This page collects the density of states near the Fermi level, density, lattice parameter a and Fermi velocity of 8 crystals with the Heusler structure, as calculated with PBE in ABINIT.

\begin{tabular}{lrrrr}
\hline
crystal & DOS within 0.2 eV of the Fermi level (states/eV per atom) & density (g/cm³) & a (Å) & mean Fermi velocity (×10⁵ m/s) \\
\hline
CuAg2Sn & 0.2 & 9.12 & 6.618 & 11.6 \\
LiAg2Sn & 0.2 & 7.58 & 6.687 & 11.6 \\
LiInAg2 & 0.3 & 7.62 & 6.651 & 12.1 \\
ScZn2Au & 0.3 & 9.33 & 6.426 & 6.5 \\
TiZnAg2 & 0.5 & 8.24 & 6.426 & 4.0 \\
TiZnPt2 & 0.7 & 13.63 & 6.259 & 4.5 \\
TiCu2Ag & 0.8 & 8.12 & 6.138 & 3.2 \\
TiGa2Ag & 0.8 & 7.30 & 6.451 & 3.0 \\
\hline
\end{tabular}

On the whole, crystals with a larger lattice parameter a have a lower density of states near the Fermi level, though the trend is not strict. One exception is TiGa2Ag against ScZn2Au: TiGa2Ag has the larger lattice parameter a (6.451 Å against 6.426 Å), yet its density of states near the Fermi level is higher, at 0.8 states/eV per atom compared with 0.3 states/eV per atom.

Of all the entries, LiAg2Sn comes out with the largest lattice parameter a (6.687 Å) and TiCu2Ag with the smallest lattice parameter a (6.138 Å). The 4 crystals that contain titanium have a mean lattice parameter a of 6.319 Å, compared with 6.596 Å for the rest.